# Calculated ionisation energy, minimum direct gap and electron affinity for films with (110) faces

We calculated the ionisation energy, minimum direct gap and electron affinity of 11 films with (110) faces with HSE06 in VASP 6.6.1, and the table collects the results. The structures used here had first been relaxed with LDA.

| crystal | crystal structure | film | ionisation energy (eV) | minimum direct gap (eV) | electron affinity (eV) |
|---|---|---|---|---|---|
| TiO2(110) | I4_1/amd | 5.3 Å | 8.21 | 4.46 | 3.757 |
| Ga2S3(110) | Imm2 | 13.7 Å | 7.11 | 3.51 | 3.610 |
| CdO(110) | zinc blende | 10.6 Å | 6.57 | 1.48 | 5.087 |
| AlP(110) | zinc blende | 7.7 Å | 6.27 | 2.55 | 4.178 |
| ZnSe(110) | zinc blende | 9.8 Å | 6.23 | 3.06 | 3.176 |
| CdTe(110) | zinc blende | 11.4 Å | 5.69 | 2.19 | 3.496 |
| GaAs(110) | Pa-3 | 9.7 Å | 4.99 | 0.93 | 4.061 |
| InSb(110) | zinc blende | 6.9 Å | 4.92 | 1.39 | 4.303 |
| ScAlN2(110) | P4/mmm | 6.4 Å | 4.16 | 2.38 | 1.785 |
| ScInN2(110) | P4/mmm | 6.8 Å | 4.07 | 1.60 | 3.305 |
| LuYN2(110) | P4/mmm | 9.5 Å | 3.71 | 1.14 | 2.578 |

Among these crystals, GaAs(110) has the smallest minimum direct gap, 0.93 eV, while that of TiO2(110) is largest, 4.46 eV. The minimum direct gap and the ionisation energy tend to rise together: a larger minimum direct gap usually means a higher ionisation energy. ScAlN2(110) and CdO(110) go against this tendency: ScAlN2(110) has the larger minimum direct gap (2.38 eV against 1.48 eV), yet its ionisation energy, 4.16 eV, is lower than that of CdO(110), 6.57 eV. ScInN2(110) and GaAs(110) form a further exception: ScInN2(110) has the larger minimum direct gap (1.60 eV against 0.93 eV), yet its ionisation energy of 4.07 eV is lower than the 4.99 eV of GaAs(110).